Density of states near the Fermi level, degree of spin polarisation near the Fermi level and maximum atomic spin moment for crystals of three elements

The table below gives the density of states near the Fermi level, degree of spin polarisation near the Fermi level and maximum atomic spin moment of 11 crystals of three elements, which I calculated with r2SCAN in VASP 6.6.1. The crystal structures were relaxed beforehand with PBE.

```
crystal            DOS within 0.2 eV of the Fermi level (states/eV per atom)  degree of spin polarisation (%)  max. spin moment of an atom (μB)
TiTaAl4 (F222)                                                           0.8                            17.77                             0.798
AlFeNi2 (P4/mmm)                                                         0.6                            49.33                             3.101
Fe2NiPt (Cmmm)                                                           0.6                            55.01                             3.083
TiCuBi (P6_3/mmc)                                                        0.6                            43.46                             0.977
TiVO4 (I-4m2)                                                            0.5                            99.99                             1.058
MnFeCo2 (P2/m)                                                           0.5                            40.07                             3.349
MnSnSe3 (R3)                                                             0.4                            38.81                             4.243
FeMoB2 (I4_1md)                                                          0.4                            16.14                             2.157
ScTiO3 (R-3c)                                                            0.3                            98.69                             0.779
MnBO3 (R-3c)                                                             0.2                           100.00                             3.897
ZrCr4N5 (R-3m)                                                           0.1                            39.33                             2.889
```

There is no evident tendency linking maximum atomic spin moment and density of states near the Fermi level among these entries.